**Table of elastic constant C11 and Poisson's ratio for crystals of space group I4/mmm**

For 8 crystals of space group I4/mmm, I computed the elastic constant C11 and Poisson's ratio with VASP at the PBEsol level, and the results are collected in the following table.

| crystal | C11 (GPa) | Poisson's ratio |
|---|---|---|
| W2MoSi6 | 432 | 0.17 |
| YSc2GaN4 | 333 | 0.24 |
| V2Al | 253 | 0.25 |
| K2NiO2 | 45 | 0.29 |
| Rb2NiO2 | 39 | 0.30 |
| TlCu2Se2 | 83 | 0.31 |
| ZnPb2TeSe2 | 84 | 0.33 |
| Cs2NiO2 | 34 | 0.33 |

The table shows a general trend of lower Poisson's ratios in crystals with higher elastic constants C11. ZnPb2TeSe2 does not fit this tendency: its elastic constant C11 is higher than that of Rb2NiO2 (84 GPa against 39 GPa), yet its Poisson's ratio is higher (0.33 against 0.30). Taking the 3 crystals that contain oxygen as a group, I obtain a mean Poisson's ratio of 0.31, against 0.26 for all other entries.